### The density of states near the Fermi level and maximum shift of a host atom of point defects in crystals that contain magnesium

For 14 point defects in crystals that contain magnesium, the table shows the density of states near the Fermi level and maximum shift of a host atom. These were obtained from PBE calculations in the unnamed code.

```
crystal    crystal structure                                             defect  DOS within 0.4 eV of the Fermi level (states/eV per atom)  max. shift of a host atom (Å)
MgAlAu2             P6_3/mmc                  Mg interstitial, cell of 33 atoms                                                       0.24                          0.672
CaMgHf2P4             P4/mmm                Mg-on-Hf antisite, cell of 64 atoms                                                       0.29                          0.121
Mg2ZnAg              Heusler                Mg-on-Ag antisite, cell of 32 atoms                                                       0.30                          0.091
Mg6Zn2BN              P4/mmm                 B-on-Zn antisite, cell of 40 atoms                                                       0.34                          0.645
Mg2Sn2As3                R3m  Mg-on-Sn antisite (6-fold site), cell of 28 atoms                                                       0.34                          0.178
MgRuSn4               I4/mcm                       Ru vacancy, cell of 23 atoms                                                       0.37                          0.047
Mg3ZnIn2               P-62m                   B interstitial, cell of 37 atoms                                                       0.40                          0.207
MgTiSnTe4                  –                Ti vacancy, sheet, cell of 27 atoms                                                       0.42                          0.474
MgIn5                  P-62m                   B interstitial, cell of 37 atoms                                                       0.47                          0.120
Mg4P2Se               P4/mmm                 P-on-Se antisite, cell of 28 atoms                                                       0.49                          0.110
Li2Mg                   Cmcm                Li-on-Mg antisite, cell of 36 atoms                                                       0.49                          0.070
La2MgIn9               P-3m1                  Mg interstitial, cell of 37 atoms                                                       0.53                          0.481
MgNi3C                 Pm-3m                        C vacancy, cell of 34 atoms                                                       0.67                          0.090
La6MgIn                   Cm         La vacancy (site 4 of 6), cell of 23 atoms                                                       1.41                          0.284
```

The maximum shift of a host atom is largest for the Mg interstitial in MgAlAu2, with 0.672 Å. It is smallest for the Ru vacancy in MgRuSn4, with 0.047 Å. No clear link between the maximum shift of a host atom and the density of states near the Fermi level can be seen here.